Ionisation energy, electron affinity and net spin moment per atom computed for a set of films that contain oxygen

For 15 films that contain oxygen, the ionisation energy, electron affinity and net spin moment per atom were calculated with PBE using VASP, and the results are given below.

| crystal | crystal structure | film | ionisation energy (eV) | electron affinity (eV) | net moment per atom (μB) |
|---|---|---|---|---|---|
| Gd2O3(0001) | P-3m1 | 6.0 Å | 5.86 | 2.98 | 2.80 |
| GdH3O3(0001) | P6_3/m | 3.6 Å | 5.45 | 1.56 | 1.00 |
| V2Mn2O7(110) | C2/m | 15.3 Å | 5.44 | 4.94 | 0.91 |
| Fe2TeO6(001) | P4_2/mnm | 17.9 Å | 5.57 | 5.43 | 0.89 |
| MnMoO4(001) | P2/c | 9.9 Å | 5.66 | 4.79 | 0.83 |
| BaFe2P2O8(100) | P-1 | 4.0 Å | 4.87 | 4.03 | 0.62 |
| VCrO4(110) | I4_1md | 9.1 Å | 6.12 | 5.99 | 0.50 |
| NbCrO4(110) | I4_1md | 9.4 Å | 6.06 | 5.22 | 0.50 |
| CrO2(001) | P4_2/mnm | 4.4 Å | 6.42 | 5.93 | 0.44 |
| TiNiO3(0001) | R-3 | 18.4 Å | 6.89 | 6.86 | 0.40 |
| Ni2O3(0001) | R-3c | 8.8 Å | 5.26 | 5.21 | 0.39 |
| Li2CrO3(010) | Cc | 4.2 Å | 3.20 | 3.11 | 0.33 |
| NiWO4(001) | P2/c | 9.9 Å | 6.61 | 5.97 | 0.33 |
| NbVO4(100) | I-4m2 | 3.9 Å | 4.71 | 4.67 | 0.33 |
| V2Sn3O10(001) | – | 8 Å, V at the surface | 5.18 | 4.66 | 0.13 |

Comparing net spin moment per atom with electron affinity for these crystals gave no clear tendency in either direction.